Calculations with LDA, carried out in CP2K, yielded the formation energy and mean nearest-neighbour distance of the 10 crystals that contain tin shown in the table.

```
crystal,formation energy (eV/atom),mean nearest-neighbour distance (Å)
Si5GeSnC (Cm),0.28,2.15
ZrSnS4 (P2/m),-1.06,2.53
TiZn2SnO6 (R3),-2.19,1.94
SnSiO3 (Amm2),-1.38,1.87
GeSn (Pmma),0.07,2.55
Ni3Sn (P6_3/mmc),-0.15,2.50
SnPb3Te4 (P4/mmm),-0.34,3.15
TiSnPb2O6 (Pmm2),-2.06,2.02
SnPb2SeS2 (Imm2),-0.53,2.88
SnH4 (Cmcm),0.07,1.11
```

The highest formation energy in the table is found for Si5GeSnC (0.28 eV/atom), the lowest for TiZn2SnO6 (−2.19 eV/atom). No consistent connection is found here between mean nearest-neighbour distance and formation energy.

Averaged over the 3 crystals that contain oxygen, the formation energy is −1.88 eV/atom, compared with −0.24 eV/atom for the rest of the table. ZrSnS4 and GeSn have nearly the same mean nearest-neighbour distance (2.53 Å and 2.55 Å), but clearly different values of formation energy (−1.06 eV/atom and 0.07 eV/atom).